## Films that contain fluorine: calculated electron affinity, ionisation energy, minimum direct gap and surface energy

We calculated the electron affinity, ionisation energy, minimum direct gap and surface energy of 7 films that contain fluorine with PBEsol+D3(BJ) in SIESTA. The results are collected in the table below.

\begin{tabular}{lrrrrrr}
\hline
crystal & crystal structure & film & electron affinity (eV) & ionisation energy (eV) & minimum direct gap (eV) & surface energy (J/m²) \\
\hline
SrF2(111) & fluorite & 6.7 Å & 0.4 & 7.4 & 7.084 & 0.69 \\
RbLaF4(11-20) & R-3m & 8.3 Å & 0.6 & 6.8 & 6.188 & 0.65 \\
KSbF6(001) & Fm-3m & 4.5 Å & 4.2 & 9.1 & 4.899 & 0.15 \\
LuOF(0001) & R-3m & 12.4 Å & 1.8 & 6.5 & 4.778 & 1.58 \\
LaOF(0001) & R-3m & 13.4 Å & 1.5 & 5.6 & 4.113 & 1.31 \\
LaAgF4(11-20) & R-3m & 6.2 Å & 2.3 & 5.1 & 2.885 & 0.80 \\
ZnHgF4(100) & Cmmm & 3.5 Å & 5.7 & 6.6 & 1.090 & 0.75 \\
\hline
\end{tabular}

- LuOF(0001) has the highest surface energy, 1.58 J/m². KSbF6(001) has the lowest, 0.15 J/m².
- The table shows a tendency for the surface energy to decrease as the ionisation energy increases. Some crystals do not fit this tendency.
- The tendency does not hold for LuOF(0001) and LaAgF4(11-20). For LuOF(0001), the ionisation energy is 6.5 eV and the surface energy is 1.58 J/m². For LaAgF4(11-20), they are 5.1 eV and 0.80 J/m². So LuOF(0001) has the higher ionisation energy but the higher surface energy.
- The ionisation energy of LuOF(0001) is 6.5 eV and that of ZnHgF4(100) is 6.6 eV, almost the same. Their surface energies, 1.58 J/m² and 0.75 J/m², differ clearly.